Work function, mean nearest-neighbour distance and surface energy for films with (10-11) faces

Below are the work function, mean nearest-neighbour distance and surface energy of 19 films with (10-11) faces. These were computed, not measured. We used r2SCAN as run in the unnamed code.

| crystal | crystal structure | film | work function (eV) | mean nearest-neighbour distance (Å) | surface energy (J/m²) |
|---|---|---|---|---|---|
| GeSb2Te4(10-11) | R-3m | 7.6 Å | 4.9 | 2.81 | 0.2 |
| AgSnBi(10-11) | R-3m | 11.5 Å | 4.4 | 2.87 | 0.5 |
| Ag6Au7(10-11) | R-3m | 13.9 Å | 4.6 | 2.76 | 0.8 |
| LiAg3(10-11) | P6_3/mmc | 10.1 Å | 3.5 | 2.75 | 0.9 |
| Ag(10-11) | P6_3/mmc | 4.2 Å | 4.5 | 2.83 | 1.0 |
| Ag3Au2(10-11) | R-3m | 9.9 Å | 4.5 | 2.83 | 1.0 |
| FeSn(10-11) | P6/mmm | 8.4 Å | 4.5 | 2.59 | 1.3 |
| Ag2Pd7(10-11) | P-31m | 10.6 Å | 4.8 | 2.71 | 1.6 |
| AlB2(10-11) | P6/mmm | 6.1 Å | 4.5 | 1.88 | 1.7 |
| AlGa8Ni6(10-11) | R-3 | 11.1 Å | 4.6 | 2.38 | 1.8 |
| Ti2O(10-11) | CdI2 type | 11.4 Å | 3.5 | 2.09 | 1.8 |
| Pd4Mo(10-11) | R-3m | 4.7 Å | 4.8 | 2.60 | 1.9 |
| MgB2(10-11) | P6/mmm | 12.7 Å | 3.5 | 1.95 | 1.9 |
| VB2(10-11) | P6/mmm | 7.8 Å | 4.6 | 1.87 | 2.2 |
| Ta6Nb(10-11) | R-3 | 8.2 Å | 4.0 | 2.72 | 2.8 |
| ZrB2(10-11) | P6/mmm | 8.6 Å | 4.2 | 2.01 | 2.9 |
| HfB2(10-11) | P6/mmm | 10.6 Å | 4.3 | 2.01 | 3.1 |
| TiB2(10-11) | P6/mmm | 8.1 Å | 4.6 | 1.92 | 3.2 |
| Ir3W(10-11) | P6_3/mmc | 9.7 Å | 4.9 | 2.63 | 3.5 |

AgSnBi(10-11) had the largest mean nearest-neighbour distance in the table, 2.87 Å. VB2(10-11) had the smallest, 1.87 Å. Surface energy and mean nearest-neighbour distance tended to move in opposite directions. A higher surface energy usually came with a smaller mean nearest-neighbour distance. An exception appeared with Ir3W(10-11). Its surface energy of 3.5 J/m² exceeded the 1.7 J/m² of AlB2(10-11). Its mean nearest-neighbour distance of 2.63 Å was nonetheless larger than that of AlB2(10-11), which was 1.88 Å.